Calculated values of the density of states near the Fermi level and work function are reported for 8 films with (100) faces that contain gallium. SIESTA was used throughout, with LDA as the method. The atomic positions and cell parameters had been optimized with PBEsol before these calculations were performed.

| crystal | crystal structure | film | DOS within 0.2 eV of the Fermi level (states/eV per atom) | work function (eV) |
|---|---|---|---|---|
| AlGaNi4Re2(100) | C2/m | 10.6 Å | 1.210 | 4.7 |
| V2Ga4In(100) | – | 9 Å, In at the surface | 0.674 | 4.1 |
| V2AlGa4(100) | – | 9 Å, Al at the surface | 0.590 | 4.1 |
| V2Ga4Pb(100) | – | 9 Å, Pb at the surface | 0.536 | 4.0 |
| Mn2Ga5(100) | P4/mbm | 13.0 Å | 0.479 | 4.3 |
| GaSn2Pb2(100) | P2/c | 12.2 Å | 0.416 | 3.9 |
| ZrTa2Ga9(100) | C2/m | 13.8 Å | 0.400 | 4.3 |
| ZnGaCuIr(100) | – | 10 Å, Cu at the surface | 0.341 | 4.6 |

Among the crystals considered, AlGaNi4Re2(100) has the highest density of states near the Fermi level, at 1.210 states/eV per atom, while the lowest density of states near the Fermi level, 0.341 states/eV per atom, is obtained for ZnGaCuIr(100). The density of states near the Fermi level does not vary in any systematic way with the work function for these crystals.